Mean nearest-neighbour distance, energy above the bulk and band gap for a set of sheets that contain tellurium

The table lists the mean nearest-neighbour distance, energy above the bulk and band gap of 18 sheets that contain tellurium, calculated with r2SCAN+D3(BJ) in VASP.

<table>
<tr><th>crystal</th><th>form</th><th>mean nearest-neighbour distance (Å)</th><th>energy above the bulk (J/m²)</th><th>band gap (eV)</th></tr>
<tr><td>CdMoTeO6</td><td>2 layers</td><td>1.86</td><td>0.56</td><td>3.46</td></tr>
<tr><td>BiTeI</td><td>single layer</td><td>3.12</td><td>0.24</td><td>1.87</td></tr>
<tr><td>Ga3In3Te2Se4</td><td>single layer</td><td>2.56</td><td>0.24</td><td>1.68</td></tr>
<tr><td>Mo3TeSe5</td><td>single layer</td><td>2.55</td><td>0.43</td><td>1.50</td></tr>
<tr><td>Mo2TeSe2S</td><td>single layer</td><td>2.49</td><td>0.39</td><td>1.46</td></tr>
<tr><td>Sc2BiSbTe6</td><td>single layer</td><td>2.94</td><td>0.39</td><td>1.32</td></tr>
<tr><td>Bi3SbTeSe3S2</td><td>single layer</td><td>2.82</td><td>0.32</td><td>1.11</td></tr>
<tr><td>BiSb3Te4Se2</td><td>single layer</td><td>2.97</td><td>0.32</td><td>0.90</td></tr>
<tr><td>CrSiTe3</td><td>2 layers</td><td>2.52</td><td>0.34</td><td>0.67</td></tr>
<tr><td>Sb6Te7Se2</td><td>2 layers</td><td>2.91</td><td>0.32</td><td>0.62</td></tr>
<tr><td>Sc2Te2S</td><td>single layer</td><td>2.71</td><td>0.34</td><td>0.37</td></tr>
<tr><td>HfPt3Te4Se4</td><td>2 layers</td><td>2.60</td><td>0.47</td><td>0.17</td></tr>
<tr><td>TiTe2</td><td>2 layers</td><td>2.76</td><td>0.44</td><td>0.00</td></tr>
<tr><td>CdSnTeSe</td><td>2 layers</td><td>2.76</td><td>0.32</td><td>0.00</td></tr>
<tr><td>VTe2</td><td>4 layers</td><td>2.71</td><td>0.47</td><td>0.00</td></tr>
<tr><td>HfTaTe2S2</td><td>3 layers</td><td>2.59</td><td>0.43</td><td>0.00</td></tr>
<tr><td>ZrSnTe4</td><td>2 layers</td><td>2.91</td><td>0.32</td><td>0.00</td></tr>
<tr><td>ZrSiTe</td><td>2 layers</td><td>2.78</td><td>0.51</td><td>0.00</td></tr>
</table>

Averaged over the 3 crystals that contain molybdenum, the band gap is 2.14 eV, compared with 0.58 eV for the remaining crystals. The values show no clear connection between band gap and energy above the bulk.